### Table of minimum direct gap, volume per atom and lattice parameter c for crystals of space group P4/mmm that contain fluorine

The following data cover 7 crystals of space group P4/mmm that contain fluorine. For each, the table gives the minimum direct gap, volume per atom and lattice parameter c, calculated with WC in GPAW.

\begin{tabular}{lrrr}
\hline
crystal & minimum direct gap (eV) & volume per atom (Å³) & c (Å) \\
\hline
TiSF2 & 0.2 & 17.41 & 4.61 \\
HfSF2 & 1.6 & 20.61 & 4.83 \\
ZrSF2 & 1.3 & 20.89 & 4.86 \\
SrMgF4 & 6.0 & 12.97 & 5.52 \\
SrCdF4 & 4.2 & 14.40 & 5.59 \\
SrCaF4 & 7.0 & 14.62 & 5.62 \\
BaSrF4 & 6.8 & 17.71 & 6.01 \\
\hline
\end{tabular}

The largest minimum direct gap in the table belongs to SrCaF4 (7.0 eV). The smallest minimum direct gap belongs to TiSF2 (0.2 eV). The minimum direct gap and the lattice parameter c tend to go together here. Where the minimum direct gap is larger, the lattice parameter c is mostly larger as well.

HfSF2 and ZrSF2 show an exception. The minimum direct gap is larger for HfSF2 (1.6 eV, against 1.3 eV for ZrSF2), yet the lattice parameter c of HfSF2 is smaller: 4.83 Å against 4.86 Å. Of the crystals listed, 3 contain sulfur. Their mean minimum direct gap is 1.0 eV, while that of the others is 6.0 eV. The minimum direct gap rises at every step along TiSF2 0.2 eV, ZrSF2 1.3 eV, HfSF2 1.6 eV. In this series one element is replaced by the next one down its group, and nothing else changes.